Lattice parameter b and lattice parameter a across crystals of space group Pm that contain fluorine

This entry records lattice parameter b and lattice parameter a for 6 crystals of space group Pm that contain fluorine. None of the values are measured: each comes from a PBE calculation in VASP 6.6.1.

```
crystal      b (Å)  a (Å)
LuSbPNF2      3.76   7.08
SrCaHf2O4F4   3.74   6.50
La2Y2N3F3     3.73   6.49
LaLuY2N3F3    3.64   6.12
Lu2Y2N3F3     3.59   5.91
MgPt3N3F3     3.02   6.33
```

On the whole, crystals with a larger lattice parameter a also have a larger lattice parameter b. The tendency is not without exceptions. It does not hold for MgPt3N3F3 against LaLuY2N3F3: lattice parameter a 6.33 Å against 6.12 Å, but lattice parameter b 3.02 Å against 3.64 Å, so the lattice parameter b of MgPt3N3F3 is smaller. The lattice parameter a is largest for LuSbPNF2 (7.08 Å) and smallest for Lu2Y2N3F3 (5.91 Å). Of the crystals listed, 3 contain yttrium. Their mean lattice parameter a is 6.17 Å, whilst the others come to 6.64 Å.